## Computed densities of states near the Fermi level of selected crystals of space group C222

We calculated the densities of states near the Fermi level of 9 crystals of space group C222 with revPBE, using GPAW 26.7.0. The table shows the results. The calculations used crystal structures that had been relaxed beforehand with PBEsol. The mean atomic mass is taken from the formula, so it is not an output of the calculations.

```
crystal      DOS within 0.2 eV of the Fermi level (states/eV per atom)  mean atomic mass (u)
Ta2NbSi6                                                          0.37                    69
AuPdSn8                                                           0.38                   125
Ta2NbGe6                                                          0.40                    99
Y2FeCo3B4                                                         0.42                    45
AlSi2Se6                                                          0.68                    62
AlSi2O6                                                           0.69                    20
Ta2NbAl6                                                          0.71                    69
NiCu2Ir2Ru3                                                       1.20                   109
Co2NiCu2Ru3                                                       1.35                    76
```

The density of states near the Fermi level ranges from 0.37 states/eV per atom for Ta2NbSi6 to 1.35 states/eV per atom for Co2NiCu2Ru3. In this table, the mean atomic mass and the density of states near the Fermi level show no clear relation.

Some of the crystals considered here exist only on paper, and the calculations do not show whether all of them can be made.